Listed below are 7 crystals of space group Fm-3m that contain chlorine together with their maximum zone-centre phonon frequency without LO shift, mean nearest-neighbour distance and band gap. These values were obtained from calculations with PBE performed in the unnamed plane-wave code.

```
crystal,"max. phonon at Γ, no LO shift (cm⁻¹)",mean nearest-neighbour distance (Å),band gap (eV)
Cs2LiYCl6,266.41,2.870,4.94
Rb2HfCl6,318.30,2.740,4.17
Rb2SnCl6,285.58,2.745,2.53
Tl2SnCl6,289.23,2.729,2.45
Rb2TiCl6,314.89,2.645,2.18
Cs2PtCl6,317.05,2.665,2.02
Rb2MoCl6,318.18,2.672,0.00
```

Among these crystals, Rb2TiCl6 had the smallest mean nearest-neighbour distance (2.645 Å) and Cs2LiYCl6 the largest (2.870 Å). Crystals with a larger mean nearest-neighbour distance generally also had a larger band gap. This did not hold for Rb2MoCl6 and Rb2TiCl6. The mean nearest-neighbour distance of Rb2MoCl6, 2.672 Å, exceeded that of Rb2TiCl6, 2.645 Å, but the band gap of Rb2MoCl6 was smaller, at 0.00 eV against 2.18 eV.